# Cadmium vacancies in crystals that contain sulfur, calculated defect formation energy, outward shift of the neighbours and maximum shift of a host atom

The table below lists defect formation energy, outward shift of the neighbours and maximum shift of a host atom for 13 cadmium vacancies in crystals that contain sulfur, calculated with PBE in the unnamed code.

```
crystal        crystal structure                                                               defect  defect formation energy (eV)  mean outward shift of neighbours (Å)  max. shift of a host atom (Å)
CdCu2SnS4                  I-42m                                         Cd vacancy, cell of 31 atoms                          1.97                                -0.134                           0.14
Zn3Cd3TeSe3S2               P31m                                         Cd vacancy, cell of 35 atoms                          3.03                                -0.202                           0.41
MgCdSeS                     P3m1                                         Cd vacancy, cell of 35 atoms                          3.40                                -0.181                           0.26
Cd5Se4S                     Imm2                          Cd vacancy (next to 4 Se), cell of 29 atoms                          3.37                                -0.183                           0.22
CdHgSeS                     P3m1                                         Cd vacancy, cell of 35 atoms                          3.08                                -0.080                           0.23
Cd4SeS3                     Pmm2                           Cd vacancy (next to 4 S), cell of 31 atoms                          3.95                                -0.028                           0.08
Cd4Hg2Se5S                    Cm                           Cd vacancy (site 3 of 4), cell of 35 atoms                          3.16                                -0.129                           0.21
ZnCd3Se2S2                    Cm                  Cd vacancy (next to 2 S and 2 Se), cell of 31 atoms                          3.48                                -0.085                           0.20
Cd2SeS                        Pm                           Cd vacancy (site 2 of 8), cell of 31 atoms                          3.90                                 0.007                           0.10
CdS                        I-4m2  Cd vacancy, +2% biaxial strain in the (001) plane, cell of 31 atoms                          4.10                                -0.016                           0.07
MgCdS2                      P3m1                                         Cd vacancy, cell of 35 atoms                          4.23                                -0.012                           0.13
Zn4Cd4Te7S                    Cm                           Cd vacancy (site 3 of 4), cell of 31 atoms                          2.18                                -0.200                           0.71
ZnCd3Se3S                    R3m                                         Cd vacancy, cell of 31 atoms                          3.36                                -0.141                           0.20
```

At the top of the defect formation energy range is the Cd vacancy in MgCdS2 with 4.23 eV. At the bottom is the Cd vacancy in CdCu2SnS4 with 1.97 eV. Outward shift of the neighbours generally follows defect formation energy: crystals whose defect formation energy is higher mostly have a larger outward shift of the neighbours. Compare the Cd vacancy in MgCdSeS and the Cd vacancy in CdHgSeS: the Cd vacancy in MgCdSeS has the higher defect formation energy (3.40 eV, 3.08 eV), yet its outward shift of the neighbours of -0.181 Å is smaller than that of the Cd vacancy in CdHgSeS, -0.080 Å. All defects are neutral, and the energies refer to exchange of atoms with the pure elements.